For 17 crystals that contain indium, maximum zone-centre phonon frequency without LO shift, mean nearest-neighbour distance and density were calculated with PET-OMAD-S in UPET 0.3.1 and are tabulated below. Such calculations do not establish that each crystal can be made, and some of them exist only on paper.

```
crystal,structure,"max. phonon at Γ, no LO shift (cm⁻¹)",mean nearest-neighbour distance (Å),density (g/cm³)
In2Pd,antifluorite,151,2.754,8.679
In3Ag3SnSb,Pm,155,2.825,8.278
InAu,P6/mmm,168,2.860,11.604
In6Te7,P2_1/m,180,2.926,6.745
Zn3In2,R-3m,203,2.676,7.086
InNi,P6/mmm,245,2.608,8.568
In2TeC,R-3m,275,2.588,7.702
AlGaIn4Sb6,P3m1,299,2.747,5.457
Al2InSbAs2,Imm2,339,2.525,4.623
In3BSb4,P-43m,443,2.515,5.912
LuInN2,P4/mmm,493,2.328,10.379
In3SbPN,P3m1,507,2.397,5.795
ScInN2,Pmmn,564,2.238,6.579
InF3,R-3c,585,2.082,4.659
Sc3Ga3In2N8,Pm,657,2.010,5.327
Al5InAs3N3,P3m1,673,2.100,4.383
In2B3As4N,R3m,947,2.139,5.970
```

A higher density mostly goes with a lower maximum zone-centre phonon frequency without LO shift. An exception: LuInN2 has the higher density (10.379 g/cm³ against 6.745 g/cm³ for In6Te7) but a higher maximum zone-centre phonon frequency without LO shift (493 cm⁻¹ against 180 cm⁻¹).

Crystals that contain aluminium (3 in all) average 4.821 g/cm³ in density, against 7.377 g/cm³ for the remaining ones. With almost equal densities of 5.912 g/cm³ and 5.970 g/cm³, In3BSb4 and In2B3As4N still differ clearly in maximum zone-centre phonon frequency without LO shift: 443 cm⁻¹ against 947 cm⁻¹.